Distance to the site's neighbours and change in volume per atom for a set of point defects in crystals that contain tungsten

For each of 9 point defects in crystals that contain tungsten, the table shows the distance to the site's neighbours and change in volume per atom. These figures were computed with SevenNet-0, using SevenNet.

| crystal | crystal structure | defect | mean distance to neighbours (Å) | change in volume (%) |
|---|---|---|---|---|
| TaCo6W | P-6m2 | 8.33% Pt | 2.61 | 3.367 |
| WSi2 | P6_222 | Mo-doped, cell of 27 atoms | 2.64 | -0.101 |
| WN | WC type | Re-doped, cell of 36 atoms | 2.24 | 0.161 |
| Ta2W3Mo | Cmm2 | 16.7% Bi | 2.94 | 4.074 |
| NbAl2Ru2WMo2 | P-4m2 | 25% Zn | 2.69 | -0.010 |
| WSiC2 | P3m1 | Al-doped, cell of 32 atoms | 1.98 | 1.128 |
| TiTaW2 | P-3m1 | 16.7% Hf | 3.02 | 1.423 |
| IrWO4 | Cmmm | Sc-doped, cell of 24 atoms | 2.12 | 0.721 |
| W5Si8Ge2 | C2/m | 10% Ta | 2.68 | 0.786 |

The distance to the site's neighbours and the change in volume per atom show no clear relation in this table.